For 8 crystals of space group Cmmm that contain fluorine, lattice parameter c, Young's modulus, mean nearest-neighbour distance and density were calculated with PBEsol, using the unnamed code. The results are collected below.

```
crystal  c (Å)  Young's modulus (GPa)  mean nearest-neighbour distance (Å)  density (g/cm³)
YSc2F9    4.15                     97                                 2.03            2.748
Sc2InF9   4.06                    105                                 2.01            3.104
LuSc2F9   4.11                    103                                 2.02            3.493
Sc2BiF9   4.23                     85                                 2.04            3.509
MgFeF4    3.03                     92                                 2.00            3.765
MnCoF4    3.24                     81                                 2.04            4.299
KBiF4     3.74                     25                                 2.31            4.403
InBiF4    3.71                     20                                 2.33            5.215
```

For most crystals, the higher the Young's modulus, the lower the density. The trend does not always hold. Sc2InF9 has a higher Young's modulus than YSc2F9 (105 GPa against 97 GPa), yet its density is higher: 3.104 g/cm³ compared with 2.748 g/cm³. Crystals that contain bismuth, 3 in number, average 43 GPa in Young's modulus, compared with 96 GPa for the rest.